### Calculated formation energy, mean nearest-neighbour distance and density of states near the Fermi level of crystals that contain silver

Below, 6 crystals that contain silver are listed together with their formation energy, mean nearest-neighbour distance and density of states near the Fermi level. All values were obtained from calculations with r2SCAN in VASP.

| crystal | structure | formation energy (eV/atom) | mean nearest-neighbour distance (Å) | DOS within 0.2 eV of the Fermi level (states/eV per atom) |
|---|---|---|---|---|
| Al5Ag3 | P4/mmm | 0.05 | 2.8578 | 0.33 |
| NiAg | WC type | 0.35 | 2.6949 | 0.99 |
| Al3Co2Ag | P2/m | −0.18 | 2.4536 | 0.51 |
| LiAg2Pb | Heusler | −0.12 | 2.9395 | 0.24 |
| Ag5Au4 | I4/mmm | −0.07 | 2.8971 | 0.26 |
| AgSn | CsCl type | 0.21 | 3.0614 | 0.33 |

Crystals with a larger mean nearest-neighbour distance tend to have a lower density of states near the Fermi level. An exception is formed by AgSn and Ag5Au4: AgSn has the larger mean nearest-neighbour distance (3.0614 Å against 2.8971 Å), yet its density of states near the Fermi level is higher (0.33 states/eV per atom against 0.26 states/eV per atom).